## A comparison of volume per atom and density in crystals that contain strontium

Calculations with PET-MAD-S 1.6 in UPET 0.3.1 provided the volume per atom and density of 11 crystals that contain strontium, which are presented in the following table. The column for mean atomic mass is derived from the chemical formulae rather than from the calculations.

```
crystal,volume per atom (Å³),density (g/cm³),mean atomic mass (u)
Sr2SO (P4/mmm),23.141,4.0,55.82
SrAl4PbTe8 (P422),33.095,5.1,101.68
SrTaNO2 (I4/mcm),12.960,8.1,62.91
Sr2TiNbO6 (Fm-3m),12.561,5.4,41.20
SrAs2O6 (P-31m),12.471,4.9,37.05
SrMg (CsCl type),37.451,2.5,55.96
SrCd2As2 (P-3m1),25.828,5.9,92.46
BaSrMgWO6 (F-43m),12.863,6.8,52.91
BaSrHfTiO6 (Cm),13.242,6.9,54.73
SrCaHf2O6 (I-42m),13.252,7.3,58.07
Sr2ScVO6 (P4/mmm),12.368,4.9,36.71
```

A positive relation between mean atomic mass and volume per atom is apparent. Crystals whose mean atomic mass is higher generally have a larger volume per atom, though not in every case. SrTaNO2 and Sr2SO go against this tendency. SrTaNO2 has the higher mean atomic mass of the two (62.91 u against 55.82 u). Yet its volume per atom is smaller: 12.960 Å³ against 23.141 Å³. Although Sr2SO and SrMg are close in mean atomic mass, at 55.82 u and 55.96 u, their volume per atom differs markedly, being 23.141 Å³ and 37.451 Å³ respectively.